Summary of net spin moment per atom and band gap for crystals that contain gadolinium

Listed below are 10 crystals that contain gadolinium together with their net spin moment per atom and band gap. Each value comes from a calculation with HSE06 in the unnamed plane-wave code. Structural relaxation was done in advance with PBE, and these calculations start from the relaxed structures.

```
crystal             net moment per atom (μB)  band gap (eV)
GdErV2O8 (I-4m2)                       0.833            0.0
KGdIr2S6 (P4/mmm)                      0.660            0.0
KGdIr2Se6 (P4/mmm)                     0.761            0.0
GdV2BiO8 (I-4m2)                       0.583            4.1
GdVO4 (I4_1/amd)                       1.167            4.4
GdGaO3 (R3c)                           1.400            5.0
Gd2O3 (R-3c)                           2.800            5.3
GdLuO3 (Pnma)                          1.400            5.8
Gd4LuSc3O12 (P-1)                      1.400            6.0
GdScO3 (Pnma)                          1.400            6.1
```

- In most cases, a larger band gap goes together with a larger net spin moment per atom.
- Comparing GdScO3 with Gd2O3 shows an exception. The band gap of GdScO3 is larger (6.1 eV against 5.3 eV), while its net spin moment per atom is smaller (1.400 μB against 2.800 μB).
- The same departure from the tendency is seen for GdV2BiO8 relative to GdErV2O8. GdV2BiO8 has a larger band gap, 4.1 eV as opposed to 0.0 eV. Its net spin moment per atom is nevertheless smaller, at 0.583 μB compared with 0.833 μB for GdErV2O8.
- Of the crystals in the table, Gd2O3 has the largest net spin moment per atom, at 2.800 μB, and GdV2BiO8 has the smallest, at 0.583 μB.